The table holds 10 crystals that contain molybdenum. It lists their band gaps. CP2K was used to compute these with PBE. Before these calculations, the structures had been relaxed with PBE+D3(BJ). Unlike the other values, the mean atomic mass is not computed. It comes from the formula alone.

```
crystal    structure  band gap (eV)  mean atomic mass (u)
Mo2SeS3           Pm           0.76                 61.18
Mo2Se3S        P-6m2           0.36                 76.81
MoTeSe         P-6m2           0.61                100.84
MoSnSe2S2       P3m1           0.00                 72.79
ReMoSe4        P-6m2           0.00                 99.67
WMoTe4            Pm           0.00                131.70
VW2MoSe8        P3m1           0.00                 95.53
W3MoSe8         Imm2           0.84                106.60
WMoTeS3         P3m1           0.18                 83.93
WMoTe4        Pmn2_1           0.00                131.70
```

A similar mean atomic mass does not mean a similar band gap. MoTeSe and ReMoSe4 show this. Their mean atomic masses are 100.84 u and 99.67 u, their band gaps 0.61 eV and 0.00 eV. No clear link between the mean atomic mass and the band gap appears in this table. 7 crystals contain selenium. Their mean band gap is 0.37 eV. The mean for the others is 0.06 eV. Calculations with PBE usually underestimate band gaps compared with measurement.